Below you'll find formation energy and band gap for 13 crystals of space group Fm-3m that contain oxygen. These are calculated values (PBE, run in CP2K). Mean atomic mass is just worked out from the formula, so it isn't a computed result like the other columns.

| crystal | formation energy (eV/atom) | mean atomic mass (u) | band gap (eV) |
|---|---|---|---|
| MnCo6O8 | -0.870 | 35.8 | 0.000 |
| In6IrGe2O8 | -1.186 | 67.9 | 0.000 |
| CaPb2TeO6 | -1.381 | 67.8 | 2.521 |
| Ba2ZnOsO6 | -1.930 | 62.6 | 0.000 |
| La2CoSnO6 | -2.072 | 55.1 | 0.000 |
| KHf2BiO6 | -2.563 | 70.1 | 0.736 |
| CaLaTa2O6 | -2.758 | 63.7 | 0.000 |
| La2HfCoO6 | -2.765 | 61.1 | 0.000 |
| NaLaTi2O6 | -2.988 | 35.4 | 1.699 |
| NaLaZr2O6 | -3.056 | 44.0 | 2.764 |
| Ba2YNbO6 | -3.106 | 55.2 | 2.925 |
| NaLaHf2O6 | -3.223 | 61.5 | 3.091 |
| Ba2ZrHfO6 | -3.366 | 64.0 | 3.257 |

Crystals with a higher formation energy mostly have a smaller band gap, though not in every case. One exception is CaPb2TeO6 compared with La2HfCoO6: the formation energy of CaPb2TeO6 is higher (-1.381 eV/atom against -2.765 eV/atom), but its band gap is larger, at 2.521 eV against 0.000 eV.